# Table of band gaps for a set of crystals that contain bromine

Using VASP 6.6.1 with SCAN, we computed the band gaps for a set of 13 crystals that contain bromine, listed in the table that follows. Structural relaxation was done in a separate step with PBE, ahead of these calculations. Unlike the other columns, the mean atomic mass is taken straight from the formula.

| crystal | mean atomic mass (u) | band gap (eV) |
|---|---|---|
| Ta4PBr (P4mm) | 139.1 | 0.00 |
| CsGeI2Br (Pmmm) | 107.8 | 1.74 |
| Hg2PBr (P3m1) | 128.0 | 0.00 |
| Cs2SeBr6 (Fm-3m) | 91.6 | 2.15 |
| Cs2CaSnBr6 (P4/mmm) | 90.4 | 1.53 |
| CsGeI2Br (Fmmm) | 107.8 | 1.52 |
| Ta4AsBr (P4mm) | 146.4 | 0.00 |
| CsBa2AsBr2 (P-6m2) | 107.0 | 1.27 |
| BaBrCl (P4/nmm) | 84.2 | 4.87 |
| Au4BrN3Cl2 (C2) | 98.1 | 0.28 |
| LaBi2BrO4 (P4/mmm) | 87.6 | 1.48 |
| SrCaBr3Cl (R3m) | 67.1 | 4.91 |
| Ag2SeBr6 (Fm-3m) | 86.0 | 1.37 |

- Splitting the table helps here: crystals that contain chlorine (3 of them) average 3.35 eV in band gap, the remaining ones 1.11 eV.
- Crystals with a larger band gap mostly have a lower mean atomic mass, though the trend is not strict.
- An exception to this trend shows up with CsGeI2Br (Pmmm) and Ag2SeBr6. Although CsGeI2Br (Pmmm) has the larger band gap of the two (1.74 eV against 1.37 eV), its mean atomic mass is higher, at 107.8 u against 86.0 u.